Crystals that contain arsenic compared by bulk modulus and volume per atom

The table below gathers 16 crystals that contain arsenic and gives their bulk modulus and volume per atom, all calculated with PET-OMat-S in UPET 0.3.1.

<table>
<tr><th>crystal</th><th>structure</th><th>bulk modulus (GPa)</th><th>volume per atom (Å³)</th></tr>
<tr><td>K4CuAs2</td><td>R-3m</td><td>15.4</td><td>36.3</td></tr>
<tr><td>Ba3Cu2As4</td><td>C2/m</td><td>38.2</td><td>28.0</td></tr>
<tr><td>SrCa3LiGaAs4</td><td>Cm</td><td>39.9</td><td>25.4</td></tr>
<tr><td>Na2MnCoAs2</td><td>P-4m2</td><td>40.8</td><td>18.3</td></tr>
<tr><td>In2AgAsSe2</td><td>I-4m2</td><td>44.9</td><td>29.2</td></tr>
<tr><td>Cd2GeSnAs4</td><td>Aem2</td><td>45.6</td><td>28.2</td></tr>
<tr><td>CsKCr4As4</td><td>C2/m</td><td>47.7</td><td>21.2</td></tr>
<tr><td>BaNiPdAs2</td><td>P2_1/m</td><td>50.7</td><td>21.8</td></tr>
<tr><td>Al3BiAs2</td><td>I-4m2</td><td>54.2</td><td>26.6</td></tr>
<tr><td>In2AsP</td><td>R-3m</td><td>59.6</td><td>22.5</td></tr>
<tr><td>AlGa2As3</td><td>Cc</td><td>61.9</td><td>23.7</td></tr>
<tr><td>Au2As3</td><td>C2/m</td><td>62.2</td><td>23.1</td></tr>
<tr><td>AlCoAgAs</td><td>Pm</td><td>99.2</td><td>15.7</td></tr>
<tr><td>AlInB10As12</td><td>Cm</td><td>104.7</td><td>15.8</td></tr>
<tr><td>RuAsP</td><td>Pmn2_1</td><td>162.2</td><td>15.9</td></tr>
<tr><td>V4MoAs4C</td><td>P3m1</td><td>166.6</td><td>14.1</td></tr>
</table>

- As a rule, crystals with a higher bulk modulus here have a smaller volume per atom, though the pattern is not without exceptions.
- Al3BiAs2 and Na2MnCoAs2 go against the tendency: Al3BiAs2 has the higher bulk modulus of the two (54.2 GPa against 40.8 GPa), while its volume per atom is larger (26.6 Å³ against 18.3 Å³).
- Of all the crystals listed, V4MoAs4C has the highest bulk modulus, namely 166.6 GPa, and K4CuAs2 the lowest, namely 15.4 GPa.